**Minimum direct gap and effective hole mass of sheets that contain germanium**

This table contains calculated values of minimum direct gap and effective hole mass for 6 sheets that contain germanium. All calculations were done in VASP 6.6.1 using r2SCAN. The geometries were taken from earlier relaxations with PBE.

| crystal | minimum direct gap (eV) | hole mass (mₑ) |
|---|---|---|
| Ge2TeSe | 1.0 | 0.199 |
| GePb3Se4 | 1.2 | 0.262 |
| BaGeO2 | 2.7 | 1.929 |
| GePbO2 | 3.2 | 1.832 |
| SrGeO2 | 3.0 | 1.628 |
| GeTe | 1.0 | 0.108 |

A larger effective hole mass usually goes together with a larger minimum direct gap in this table. One exception is BaGeO2. Its effective hole mass is larger than that of GePbO2 (1.929 mₑ against 1.832 mₑ), but its minimum direct gap, 2.7 eV, is smaller than that of GePbO2, 3.2 eV. Separating the 3 crystals that contain oxygen from the others gives mean minimum direct gaps of 3.0 eV and 1.1 eV, respectively.